The table lists the volume per atom and formation energy of 14 crystals of space group I4/mmm that contain nitrogen, calculated at the MACE-MPA-0 level with MACE. The mean atomic mass listed in the table is derived from the composition rather than from the calculations.

| crystal | volume per atom (Å³) | mean atomic mass (u) | formation energy (eV/atom) |
|---|---|---|---|
| NiPb2N2 | 16.811 | 100.22 | 0.5535 |
| ZrW2N3 | 11.216 | 83.49 | −0.6099 |
| HfTi3N4 | 10.194 | 47.26 | −1.7746 |
| Hf4NbN5 | 11.545 | 87.69 | −1.6609 |
| Hf2Ti3N5 | 10.572 | 57.06 | −1.7808 |
| FePb2N2 | 17.424 | 99.65 | 0.5679 |
| HfV2N3 | 10.068 | 53.73 | −1.3107 |
| Hf5C2N3 | 11.989 | 95.85 | −1.5307 |
| ZrNb2N3 | 11.530 | 53.18 | −1.2350 |
| Nb2MoCN2 | 11.231 | 53.63 | −0.6027 |
| Hf2TiN3 | 11.109 | 74.48 | −1.7951 |
| HfSi2N3 | 10.535 | 46.11 | −0.4244 |
| Zr2AlN3 | 11.362 | 41.91 | −1.3919 |
| Hf3C2N | 12.162 | 95.58 | −1.3484 |

Among the crystals considered, FePb2N2 has the largest volume per atom (17.424 Å³), while HfV2N3 has the smallest (10.068 Å³). Crystals with a higher mean atomic mass tend to have a larger volume per atom.

This tendency is not without exceptions. Although HfV2N3 has the higher mean atomic mass (53.73 u against 41.91 u for Zr2AlN3), its volume per atom of 10.068 Å³ is smaller than that of Zr2AlN3, 11.362 Å³. Crystals that contain hafnium, 8 in number, show a mean volume per atom of 11.022 Å³, whereas the others show a mean of 13.262 Å³.